This entry records ionisation energy and electron affinity of 7 single layers that contain sulfur. The values were calculated with LDA, using VASP. The structures used here came from an earlier relaxation with PBE.

```
crystal,ionisation energy (eV),electron affinity (eV)
ZrSn3S8,6.789,6.2
MoS3,6.682,5.6
ZrHfS4,6.600,5.5
Hf3SeS5,6.310,5.4
Mo2SeS3,5.999,4.4
Mo2TeS3,5.651,4.2
Hf3TeS5,5.338,5.2
```

The ionisation energy ranged from 5.338 eV for Hf3TeS5 to 6.789 eV for ZrSn3S8. On the whole, a higher ionisation energy went with a larger electron affinity in this table. Mo2SeS3 and Hf3TeS5 did not fit the tendency. Mo2SeS3 had the higher ionisation energy, 5.999 eV against 5.338 eV, and still the smaller electron affinity, 4.4 eV against 5.2 eV.